The table summarizes PBE results from VASP 6.6.1 for the maximum atomic spin moments of 11 crystals of space group R3m. All calculations start from structures that had already been relaxed with PBEsol. The mean atomic mass is not a calculated result but follows directly from the chemical formula.

```
crystal      max. spin moment of an atom (μB)  mean atomic mass (u)
Ti3CN                                   0.148                 33.92
KVS2                                    1.851                 38.54
MnFeSeS                                 3.499                 55.45
Co2Cu4Pt                                1.711                 81.02
MnCdSeS                                 4.266                 69.59
TaNb2Co7Mo3                             0.369                 82.09
Nb2Co7WMo3                              1.036                 82.31
KVTe2                                   2.052                 86.31
Ba3Mn2RhO9                              2.503                 51.25
Ta2Co7Mo4                               0.490                 89.09
KVSe2                                   1.936                 62.00
```

We find no consistent pattern linking the maximum atomic spin moment to the mean atomic mass in this table. The series KVS2 1.851 μB, KVSe2 1.936 μB, KVTe2 2.052 μB shows the maximum atomic spin moment growing steadily as one element moves down its group.